### Calculated distance to the site's neighbours and change in volume per atom for point defects in crystals that contain gallium

For 13 point defects in crystals that contain gallium, the distance to the site's neighbours and change in volume per atom given here come from PET-OMat-S calculations run in UPET.

```
crystal,crystal structure,defect,mean distance to neighbours (Å),change in volume (%)
GaInSbP,P3m1,"25% Si, +2% biaxial strain in the (0001) plane",2.565,0.904
GaP,zinc blende,12.5% Mg,2.470,2.571
MgAlGaO4,Imma,"Bi-doped, cell of 28 atoms",2.237,6.328
InGaZnO4,R3m,"Au-doped, cell of 28 atoms",2.245,0.210
AlGa5Sb6,P3m1,"Si-doped, cell of 36 atoms",2.655,0.099
GaF3,R-3c,16.7% S,2.321,13.627
GaN,zinc blende,"Au-doped, cell of 32 atoms",2.196,2.229
GaBi,zinc blende,"Ti-doped, cell of 32 atoms",2.796,0.436
YAlGaInO6,R3,"Mg-doped, cell of 40 atoms",2.177,-1.007
GaIr,CsCl type,"Al-doped, cell of 32 atoms",2.631,-0.248
Zn2GaCuS4,I-42m,"Al-doped, cell of 32 atoms",2.284,-0.238
GaAlAs2,Cm,5.56% Si,2.405,-0.253
YGa2,P6/mmm,25% Sn,2.674,8.357
```

The distance to the site's neighbours of Ti-doped GaBi, 2.796 Å, is the largest distance to the site's neighbours listed, while that of Mg-doped YAlGaInO6, 2.177 Å, is the smallest distance to the site's neighbours. No clear link between distance to the site's neighbours and change in volume per atom appears among these crystals. Si-doped AlGa5Sb6 and YGa2 with 25% Sn have nearly the same distance to the site's neighbours (2.655 Å and 2.674 Å) but clearly different changes in volume per atom (0.099 % and 8.357 %). The 3 crystals that contain oxygen have a mean distance to the site's neighbours of 2.220 Å, the others one of 2.500 Å.